Let's look at 9 crystals that contain sulfur. We use the unnamed code with B3LYP to calculate their band gaps, and the table sums them up. Before these calculations, we relax the crystal structures with a different method, PBE. Unlike the other columns, the mean atomic mass follows from the formula rather than from the calculations.

| crystal | structure | mean atomic mass (u) | band gap (eV) |
|---|---|---|---|
| ScBSO2 | Cc | 23.96 | 4.74 |
| Be3HgTe2S2 | R3m | 68.37 | 1.99 |
| SnSO | P2_13 | 55.59 | 0.94 |
| Zr3HfS8 | P-4m2 | 59.05 | 2.08 |
| ScBS2O | Cc | 27.18 | 3.59 |
| Na2SO4 | Cmcm | 20.29 | 6.99 |
| MgS2 | R-3m | 29.48 | 2.46 |
| ScBS3 | R-3c | 30.39 | 2.76 |
| BaS2 | C2/c | 67.15 | 3.06 |

If we scan the band gap column, Na2SO4 comes out on top and SnSO ends up at the bottom. Band gap and mean atomic mass tend to pull in opposite directions here: a larger band gap usually comes with a lower mean atomic mass. Take BaS2 and SnSO. The band gap of BaS2 is larger, 3.06 eV against 0.94 eV, but its mean atomic mass, 67.15 u, is higher than that of SnSO, 55.59 u. We get a mean band gap of 4.07 eV for the 4 crystals that contain oxygen and 2.47 eV for all the others.